### On the change in volume per atom, distance to the site's neighbours and substitution energy of oxygen-doped crystals

We calculated the change in volume per atom, distance to the site's neighbours and substitution energy of 7 oxygen-doped crystals with LDA, running the unnamed code, and the values are set out in the table below.

```
crystal	crystal structure	defect	change in volume (%)	mean distance to neighbours (Å)	substitution energy (eV)
Cs2HgF4	I4/mmm	O-doped, −1.5% biaxial strain in the (001) plane, cell of 35 atoms	-0.617	1.99	3.610
MoN	P6_3mc	O-doped, cell of 32 atoms	0.138	2.20	-1.193
Y2ScAlN4	R-3m	O-doped, cell of 32 atoms	-0.314	2.31	-3.292
Sc3InN4	Cmmm	O-doped, cell of 32 atoms	-0.264	2.28	-2.856
Al2Ga2PN3	Pm	O-doped, cell of 32 atoms	1.340	2.14	-1.384
YIn3N4	Pm-3m	O-doped, cell of 32 atoms	0.926	2.39	-3.269
Hf4CN2	I4/mmm	O-doped, cell of 35 atoms	-0.020	2.29	-1.603
```

In most cases, a crystal with a larger distance to the site's neighbours than another had a lower substitution energy. One exception was O-doped MoN: its distance to the site's neighbours was larger than that of O-doped Al2Ga2PN3 (2.20 Å against 2.14 Å), yet its substitution energy, −1.193 eV, was higher than the −1.384 eV of O-doped Al2Ga2PN3. The substitution energy ranged from −3.292 eV for O-doped Y2ScAlN4 to 3.610 eV for O-doped Cs2HgF4.

The defects were neutral, and their energies referred to atoms exchanged with the pure elements.